The table lists Fermi velocity and density of states near the Fermi level for 13 crystals that contain silver. We compute all values with LDA in FLEUR. Before these calculations, another method, r2SCAN, relaxes the crystal structures.

| crystal | mean Fermi velocity (×10⁵ m/s) | DOS within 0.2 eV of the Fermi level (states/eV per atom) |
|---|---|---|
| InAg2Au (P4/mmm) | 11.729 | 0.3 |
| Cu2AgAu (I4/mmm) | 10.993 | 0.3 |
| Ag3Sb (Pmm2) | 9.266 | 0.3 |
| Cu2AgPt (I4/mmm) | 8.716 | 0.3 |
| AgPt (R-3m) | 8.217 | 0.4 |
| AgPd (R-3m) | 6.430 | 0.5 |
| NiCu2Ag (I-4m2) | 5.698 | 0.5 |
| Zr2Ag (I4/mmm) | 4.052 | 0.6 |
| NbCo2Ag (Heusler) | 3.309 | 0.5 |
| ZrAg (CsCl type) | 2.810 | 1.5 |
| TaAlAgRu (F-43m) | 2.541 | 0.9 |
| V3Ag (Cu3Au type) | 2.379 | 1.7 |
| TaAg3 (Cu3Au type) | 2.157 | 1.8 |

- We see a general tendency for a higher density of states near the Fermi level to go with a lower Fermi velocity.
- Zr2Ag and NbCo2Ag do not fit the tendency. With the higher density of states near the Fermi level (0.6 states/eV per atom against 0.5 states/eV per atom), Zr2Ag still has the higher Fermi velocity (4.052 ×10⁵ m/s against 3.309 ×10⁵ m/s).
- We split the table: 3 crystals contain copper and average 0.4 states/eV per atom for the density of states near the Fermi level, the remaining ones 0.8 states/eV per atom.